# The formation energy, Young's modulus and mean nearest-neighbour distance of crystals of two elements

Listed below are 9 crystals of two elements with their formation energy, Young's modulus and mean nearest-neighbour distance, each worked out in UPET 0.3.1 with PET-OMat-S.

| crystal | structure | formation energy (eV/atom) | Young's modulus (GPa) | mean nearest-neighbour distance (Å) |
|---|---|---|---|---|
| Zr8N5 | P-4m2 | -1.4440 | 212 | 2.2381 |
| Mn3Ge | Cu3Au type | -0.1382 | 183 | 2.5854 |
| Ru6W | I4/mmm | 0.1131 | 367 | 2.6814 |
| Al11Cd | Amm2 | 0.0573 | 46 | 2.8199 |
| Ta3Nb | Fm-3m | 0.0056 | 76 | 2.8740 |
| CdTe | P3_121 | -0.3635 | 40 | 2.8953 |
| Nb4Sn3 | I4/mmm | -0.1188 | 162 | 2.9382 |
| In2Pb | cubic Laves | 0.0737 | 18 | 3.3341 |
| GaPb3 | Fm-3m | 0.0755 | 12 | 3.3735 |

Looking down the Young's modulus column, the largest value belongs to Ru6W (367 GPa) and the smallest to GaPb3 (12 GPa). On the whole, crystals with a larger mean nearest-neighbour distance have a lower Young's modulus, though not every pair follows this. Not every crystal fits, though. Nb4Sn3 has a larger mean nearest-neighbour distance than Al11Cd (2.9382 Å against 2.8199 Å), yet a higher Young's modulus (162 GPa against 46 GPa).